### Calculated defect formation energy, maximum shift of a host atom and outward shift of the neighbours of point defects in crystals that contain nickel

For 8 point defects in crystals that contain nickel, the table gives the defect formation energy, maximum shift of a host atom and outward shift of the neighbours. The calculations used MACE-MPA-0 as implemented in MACE 0.3.16.

```json
[
  {"crystal": "InNi3Bi", "crystal structure": "P-6m2", "defect": "Bi vacancy, cell of 29 atoms", "defect formation energy (eV)": 0.365, "max. shift of a host atom (Å)": 1.1, "mean outward shift of neighbours (Å)": -1.091},
  {"crystal": "Ni3S4", "crystal structure": "Fd-3m", "defect": "Ni-on-S antisite, cell of 28 atoms", "defect formation energy (eV)": 1.685, "max. shift of a host atom (Å)": 0.3, "mean outward shift of neighbours (Å)": 0.114},
  {"crystal": "Ni3PtSi2Ge2", "crystal structure": "Pm", "defect": "Si-on-Ni antisite (site 1 of 3), cell of 32 atoms", "defect formation energy (eV)": 2.220, "max. shift of a host atom (Å)": 0.2, "mean outward shift of neighbours (Å)": 0.042},
  {"crystal": "Ni3Pd2PtSi3", "crystal structure": "Amm2", "defect": "Pt-on-Si antisite (next to 6 Ni, 2 Pd and 1 Pt), cell of 36 atoms", "defect formation energy (eV)": 2.947, "max. shift of a host atom (Å)": 0.2, "mean outward shift of neighbours (Å)": 0.133},
  {"crystal": "Ti3CoNi4Si4", "crystal structure": "Pm", "defect": "Ni vacancy (site 3 of 4), cell of 23 atoms", "defect formation energy (eV)": 1.661, "max. shift of a host atom (Å)": 0.2, "mean outward shift of neighbours (Å)": -0.131},
  {"crystal": "NiPdSi", "crystal structure": "P-62m", "defect": "Si vacancy (next to 6 Ni and 3 Pd), cell of 26 atoms", "defect formation energy (eV)": 2.930, "max. shift of a host atom (Å)": 0.1, "mean outward shift of neighbours (Å)": -0.031},
  {"crystal": "InNi6As", "crystal structure": "P4/mmm", "defect": "Ni vacancy (next to 4 As and 8 Ni), cell of 31 atoms", "defect formation energy (eV)": 0.450, "max. shift of a host atom (Å)": 0.1, "mean outward shift of neighbours (Å)": -0.036},
  {"crystal": "VNiSi", "crystal structure": "half-Heusler", "defect": "Si vacancy, cell of 23 atoms", "defect formation energy (eV)": 3.484, "max. shift of a host atom (Å)": 0.0, "mean outward shift of neighbours (Å)": -0.016}
]
```

Of all entries, the Si vacancy in VNiSi has the highest defect formation energy (3.484 eV). The Bi vacancy in InNi3Bi has the lowest (0.365 eV). The defect formation energy and the outward shift of the neighbours tend to rise together. The tendency does not hold for the Si vacancy in NiPdSi and the Ni-on-S antisite in Ni3S4. Although the defect formation energy of the Si vacancy in NiPdSi is higher (2.930 eV against 1.685 eV), its outward shift of the neighbours is smaller (−0.031 Å against 0.114 Å). The 5 crystals that contain silicon have a mean defect formation energy of 2.648 eV. The others have a mean of 0.833 eV.

Defect energies are given for neutral defects, with atoms exchanged with the pure elements.